## Calculated band gap, ionisation energy and electron affinity of films that contain arsenic

This table contains calculated band gap, ionisation energy and electron affinity for 9 films that contain arsenic. Method: RPBE. Code: SIESTA. Structures: relaxed with PBEsol prior to these calculations.

```
crystal	crystal structure	film	band gap (eV)	ionisation energy (eV)	electron affinity (eV)
Li2AlAuAs2(11-20)	R3m	4.3 Å	1.9	4.4	2.5
AlIn2AsP2(11-20)	P3m1	4.1 Å	2.0	5.3	3.4
Ga3As2P(10-10)	P6_3mc	6.8 Å	1.3	4.8	3.5
AlGa2SbAs2(100)	Imm2	8.3 Å	0.8	4.6	3.7
AlGa3In2As6(10-10)	P31m	6.1 Å	0.9	4.9	4.1
In4AsP2N(11-20)	R3m	8.1 Å	0.9	5.0	4.1
GaInAs2(11-20)	R3m	6.2 Å	0.4	4.8	4.4
Al5AsP2N2(11-20)	R3m	5.4 Å	0.6	4.9	4.4
Al3As2P(100)	I-4m2	5.9 Å	0.3	5.2	4.9
```

The band gap ranges from 0.3 eV for Al3As2P(100) to 2.0 eV for AlIn2AsP2(11-20). A larger electron affinity mostly goes with a smaller band gap in these crystals. An exception is AlGa3In2As6(10-10): its electron affinity is larger than that of AlGa2SbAs2(100) (4.1 eV against 3.7 eV), yet its band gap is larger (0.9 eV against 0.8 eV).